Computed minimum direct gaps, crystals of space group I-42d

The table lists the minimum direct gaps of 6 crystals of space group I-42d, calculated with PBE+D3(BJ) in Quantum ESPRESSO. Before these calculations, all structures had been relaxed with PBE. Mean atomic mass is derived from the formula, not from the calculations.

```
crystal  minimum direct gap (eV)  mean atomic mass (u)
LiBO2                      7.494                    12
Zn2SiO4                    2.749                    32
GeS2                       2.562                    46
SnO2                       2.301                    50
AgBO2                      1.604                    38
AlCuTe2                    1.002                    86
```

The minimum direct gap ranges from 1.002 eV for AlCuTe2 to 7.494 eV for LiBO2. The minimum direct gap and the mean atomic mass tend to move in opposite directions. Where the minimum direct gap is larger, the mean atomic mass is mostly lower. GeS2 departs from the tendency relative to AgBO2: a larger minimum direct gap (2.562 eV against 1.604 eV) with a higher mean atomic mass (46 u against 38 u).